**Results for crystals of space group Imma: density, band gap and lattice parameter a**

For 8 crystals of space group Imma, the density, band gap and lattice parameter a were calculated with ABINIT at the PBEsol level. The results are given in the table.

| crystal | density (g/cm³) | band gap (eV) | a (Å) |
|---|---|---|---|
| PtSnTe4 | 7.50 | 0.0 | 7.90 |
| PtSnSe4 | 6.95 | 0.2 | 7.46 |
| Sr3SiS | 3.26 | 0.5 | 7.70 |
| PtSnS4 | 5.57 | 0.6 | 7.11 |
| AlGaH6 | 1.79 | 1.0 | 6.44 |
| Ca2SnO4 | 4.30 | 2.1 | 6.47 |
| LaAlO3 | 6.60 | 3.7 | 5.33 |
| MgAlGaO4 | 4.41 | 3.9 | 5.77 |

Crystals with a larger lattice parameter a tend to have a smaller band gap. A departure from this tendency is seen for Sr3SiS and PtSnSe4. Although the lattice parameter a of Sr3SiS (7.70 Å) is larger than that of PtSnSe4 (7.46 Å), its band gap is larger, at 0.5 eV against 0.2 eV. Of all entries, PtSnTe4 has the largest lattice parameter a and LaAlO3 the smallest, with 7.90 Å and 5.33 Å respectively. When the crystals are divided according to whether they contain aluminium, mean lattice parameters a of 5.85 Å (for the 3 that do) and 7.33 Å (for the others) are found.